**Electron affinity and ionisation energy of films that contain platinum**

The table below lists the electron affinity and ionisation energy of 12 films that contain platinum, calculated with r2SCAN in VASP 6.6.1. The geometries used were taken from prior relaxations with PBEsol.

| crystal | crystal structure | film | electron affinity (eV) | ionisation energy (eV) |
|---|---|---|---|---|
| PtGeO3(010) | Cc | 11.7 Å | 5.31 | 5.98 |
| PtI2(110) | P2_1/c | 10.3 Å | 4.78 | 5.46 |
| HfPt2TeSe5(010) | Cm | 7.5 Å | 5.33 | 5.44 |
| PtSnTe4(110) | – | 11 Å, Pt at the surface | 4.80 | 4.96 |
| PdPtTe4(001) | P2_1/c | 6.6 Å | 4.66 | 4.92 |
| PtSb2(001) | Pa-3 | 12.9 Å | 4.57 | 4.75 |
| PdPtSe4(010) | P2_1/c | 11.8 Å | 4.45 | 4.71 |
| Ti2Pt2SiGe(11-20) | R3m | 4.2 Å | 4.16 | 4.23 |
| ZrPtGe(110) | half-Heusler | 4.3 Å | 3.82 | 4.04 |
| Ba2PtH6(110) | Cmce | 8.2 Å | 1.49 | 3.83 |
| Rb4PdPtC4(010) | C2/m | 8.0 Å | 1.60 | 2.48 |
| Cs2PtC2(11-20) | P-3m1 | 11.2 Å | 0.72 | 1.89 |

Crystals with a larger electron affinity generally had a higher ionisation energy as well. Against the tendency, HfPt2TeSe5(010) shows a larger electron affinity than PtGeO3(010) (5.33 eV vs. 5.31 eV), while its ionisation energy is lower (5.44 eV vs. 5.98 eV). The highest ionisation energy in the table belonged to PtGeO3(010), at 5.98 eV, and the lowest to Cs2PtC2(11-20), at 1.89 eV.